## Calculated shear modulus, Debye temperature, minimum optical phonon frequency and maximum zone-centre phonon frequency without LO shift for crystals that contain zirconium

We calculated the shear modulus, Debye temperature, minimum optical phonon frequency and maximum zone-centre phonon frequency without LO shift of 14 crystals that contain zirconium with MACE-MPA-0, using MACE, and list them in the table.

\begin{tabular}{lrrrr}
\hline
crystal & shear modulus (GPa) & elastic Debye temperature (K) & min. optical phonon at Γ (cm⁻¹) & max. phonon at Γ, no LO shift (cm⁻¹) \\
\hline
Zr2HfTi3N6 (Cm) & 132.9 & 630.43 & 109.5 & 542.82 \\
Sr2ZrHfO6 (Pmm2) & 59.9 & 425.54 & 44.5 & 780.24 \\
Zr5Al2C3 (R-3m) & 99.0 & 550.02 & 63.8 & 588.90 \\
Sr2ZrRuO6 (P4/mmm) & 74.1 & 504.93 & -79.2 & 713.47 \\
Zr2Ta5NbSi4 (Cmm2) & 101.3 & 400.01 & 71.5 & 330.09 \\
Zr3Si3N8 (C2) & 57.9 & 515.18 & 98.4 & 761.23 \\
Zr3CN2 (P-3m1) & 161.5 & 686.06 & 89.2 & 547.80 \\
Zr6CN5 (Cmmm) & 146.9 & 652.59 & 135.4 & 502.22 \\
ZrHf4N5 (Immm) & 127.1 & 468.97 & 80.1 & 467.55 \\
Ba2ZrRuO6 (C2/m) & 59.3 & 414.59 & 66.5 & 632.55 \\
ZrCr2 (cubic Laves) & 38.2 & 316.25 & 177.4 & 317.53 \\
Zr2HfTaO8 (C222) & 28.0 & 288.62 & 65.4 & 608.67 \\
ZrNbPb2O6 (I4mm) & 27.9 & 258.85 & 26.7 & 698.96 \\
Zr2SiN4 (spinel) & 117.2 & 682.63 & -47.3 & 731.64 \\
\hline
\end{tabular}

Crystals with a higher minimum optical phonon frequency tend to have a lower maximum zone-centre phonon frequency without LO shift. One exception is Zr3Si3N8, which has a higher minimum optical phonon frequency than Zr5Al2C3 (98.4 cm⁻¹ against 63.8 cm⁻¹) but a higher maximum zone-centre phonon frequency without LO shift (761.23 cm⁻¹ against 588.90 cm⁻¹). The phonon frequencies are listed in the table, where an imaginary frequency appears as a negative value. A structure with such a value is not stable in this form.